Net spin moments per atom computed for crystals of three elements

For 6 crystals of three elements, the table reports the net spin moments per atom, computed at the optB88-vdW level in SIESTA 5.4.2. Structural relaxation was carried out separately, with PBE+D3(BJ), before the properties were computed. The mean atomic mass is determined by the formula and is therefore independent of the method used.

```json
[
  {"crystal": "VBrCl", "structure": "Cm", "mean atomic mass (u)": 55, "net moment per atom (μB)": 0.000},
  {"crystal": "Ti2I3Cl3", "structure": "Amm2", "mean atomic mass (u)": 73, "net moment per atom (μB)": 0.000},
  {"crystal": "VSnS4", "structure": "P-3m1", "mean atomic mass (u)": 50, "net moment per atom (μB)": 0.168},
  {"crystal": "Ti2Br3Cl3", "structure": "Cm", "mean atomic mass (u)": 55, "net moment per atom (μB)": 0.249},
  {"crystal": "VPtTe4", "structure": "P2/m", "mean atomic mass (u)": 126, "net moment per atom (μB)": 0.269},
  {"crystal": "VPBr", "structure": "P3m1", "mean atomic mass (u)": 54, "net moment per atom (μB)": 0.333}
]
```

Of the crystals listed, 3 contain chlorine. Their mean net spin moment per atom is 0.083 μB, against 0.257 μB for the remainder. No systematic connection between the net spin moment per atom and the mean atomic mass is apparent in these data.